# Films that contain oxygen, minimum direct gap and ionisation energy

This page lists the minimum direct gap and ionisation energy of 9 films that contain oxygen. I calculated all values with LDA in Quantum ESPRESSO 7.5.

```
crystal           crystal structure                     film  minimum direct gap (eV)  ionisation energy (eV)
Li2NbBiO6(11-20)                R-3                   10.3 Å                     1.04                   7.458
HfO2(010)                    P2_1/c                    7.7 Å                     1.88                   3.942
V2O5(010)                      Pmmn                    5.8 Å                     1.64                   6.568
CsKO(110)              half-Heusler                    4.7 Å                     1.15                   2.583
LiGaO2(11-20)                  R-3m                    7.2 Å                     2.61                   6.083
LaYO3(001)                     C2/m                   11.4 Å                     3.62                   5.311
MgSiO3(10-11)                   R-3                   11.7 Å                     3.47                   5.859
CdO(10-10)                        –  12 Å, Cd at the surface                     0.16                   5.884
HfTiO4(100)                   I-4m2                    5.8 Å                     2.82                   6.910
```

I looked for a link between minimum direct gap and ionisation energy here and did not find a clear one. The highest ionisation energy in the table belongs to Li2NbBiO6(11-20) (7.458 eV), the lowest to CsKO(110) (2.583 eV).